Computed distance to the site's neighbours and maximum gap near the Fermi level for tin-doped crystals

This table collects calculated distance to the site's neighbours and maximum gap near the Fermi level for 13 tin-doped crystals, obtained with r2SCAN in VASP.

<table>
<tr><th>crystal</th><th>crystal structure</th><th>defect</th><th>mean distance to neighbours (Å)</th><th>max. gap near the Fermi level (eV)</th></tr>
<tr><td>BPO4</td><td>I-4</td><td>Sn-doped, cell of 30 atoms</td><td>1.94</td><td>5.05</td></tr>
<tr><td>SiGeO4</td><td>P-42_1m</td><td>Sn-doped, cell of 24 atoms</td><td>2.00</td><td>3.56</td></tr>
<tr><td>LiNbO3</td><td>R3c</td><td>Sn-doped, cell of 40 atoms</td><td>2.40</td><td>1.97</td></tr>
<tr><td>Na3BiO4</td><td>P2/c</td><td>Sn-doped, cell of 32 atoms</td><td>2.09</td><td>1.92</td></tr>
<tr><td>MgZn2O3</td><td>R3</td><td>Sn-doped, cell of 24 atoms</td><td>2.29</td><td>1.63</td></tr>
<tr><td>AlAs</td><td>zinc blende</td><td>Sn-doped, cell of 54 atoms</td><td>2.62</td><td>1.61</td></tr>
<tr><td>MgSiAs2</td><td>I-42d</td><td>Sn-doped, cell of 32 atoms</td><td>2.59</td><td>1.57</td></tr>
<tr><td>Sc4InN5</td><td>I4/m</td><td>Sn-doped, cell of 40 atoms</td><td>2.24</td><td>1.27</td></tr>
<tr><td>GaIn2P3</td><td>Imm2</td><td>Sn-doped, cell of 30 atoms</td><td>2.58</td><td>1.10</td></tr>
<tr><td>BP</td><td>wurtzite</td><td>Sn-doped, cell of 36 atoms</td><td>2.19</td><td>0.87</td></tr>
<tr><td>Si7Ge</td><td>P-43m</td><td>Sn-doped, cell of 32 atoms</td><td>2.54</td><td>0.55</td></tr>
<tr><td>CrSi2</td><td>P6_422</td><td>Sn-doped, cell of 27 atoms</td><td>2.60</td><td>0.47</td></tr>
<tr><td>Al3GaSb3As</td><td>R3m</td><td>Sn-doped, cell of 32 atoms</td><td>2.82</td><td>0.40</td></tr>
</table>

The largest maximum gap near the Fermi level in the table belongs to Sn-doped BPO4, at 5.05 eV, and the smallest to Sn-doped Al3GaSb3As, at 0.40 eV. In general, the distance to the site's neighbours is smaller where the maximum gap near the Fermi level is larger. The tendency does not hold for Sn-doped AlAs and Sn-doped BP. Although Sn-doped AlAs has a larger maximum gap near the Fermi level, 1.61 eV against 0.87 eV, its distance to the site's neighbours of 2.62 Å is larger than the 2.19 Å of Sn-doped BP.